## The volume per atom and density of crystals of space group C2/m from calculation

The 8 crystals of space group C2/m in the table were treated with MACE-MPA-0 in MACE, and their volume per atom and density are given as calculated. The mean atomic mass requires no calculation, since the formula alone fixes it.

```
crystal    mean atomic mass (u)  volume per atom (Å³)  density (g/cm³)
Al6Ga                     33.09                  16.6             3.30
K2SiPbTe4                102.99                  34.0             5.02
TaNb5N6                   60.79                  10.9             9.25
MgZn6O7                   37.76                  10.1             6.20
ScGaIn4N6                 54.83                  12.3             7.43
MgAl5                     26.54                  17.3             2.54
SiGeSn2                   84.53                  27.7             5.06
CoCu                      61.24                  11.5             8.88
```

The volume per atom broadly decreases as the density increases across the table. K2SiPbTe4 is an exception: its density is higher than that of MgAl5 (5.02 g/cm³ against 2.54 g/cm³), yet its volume per atom is larger (34.0 Å³ against 17.3 Å³).

The mean atomic mass of K2SiPbTe4 is 102.99 u, against 26.54 u for MgAl5. This heavier average more than offsets the larger volume per atom of K2SiPbTe4, so K2SiPbTe4 is the denser of the two, density being mean atomic mass over volume per atom. K2SiPbTe4 has the largest volume per atom in the table, at 34.0 Å³, and MgZn6O7 the smallest, at 10.1 Å³.